Band gap, formation energy and volume per atom calculated for crystals of space group I-42m

For 9 crystals of space group I-42m, the band gap, formation energy and volume per atom were calculated with PBE+D3(BJ) using VASP, and the results are collected in the table.

```
crystal    band gap (eV)  formation energy (eV/atom)  volume per atom (Å³)
ZnGa2S4            2.034                      −0.821                20.342
Li2AlGaI8          0.000                      −0.853                33.675
Be3HgO4            1.619                      −1.891                 9.043
AlPO4              4.753                      −2.347                12.194
Be3CdO4            3.029                      −2.134                 8.789
ZnCdHg2I8          1.506                      −0.698                39.094
MgBe3O4            5.880                      −2.682                 7.944
ZnBe3O4            4.412                      −2.373                 7.985
Cu2WS4             1.396                      −0.459                20.397
```

The largest volume per atom in the table was found for ZnCdHg2I8 (39.094 Å³), the smallest volume per atom for MgBe3O4 (7.944 Å³). The volume per atom and the formation energy mostly rose together: crystals with a larger volume per atom generally showed a higher formation energy.

Li2AlGaI8 did not follow this tendency. Its volume per atom was larger than that of ZnGa2S4 (33.675 Å³ against 20.342 Å³), yet its formation energy was lower, at −0.853 eV/atom against −0.821 eV/atom. The 5 crystals that contain oxygen had a mean volume per atom of 9.191 Å³, against 28.377 Å³ for the remaining crystals. Band gaps calculated with PBE+D3(BJ) are usually smaller than measured ones.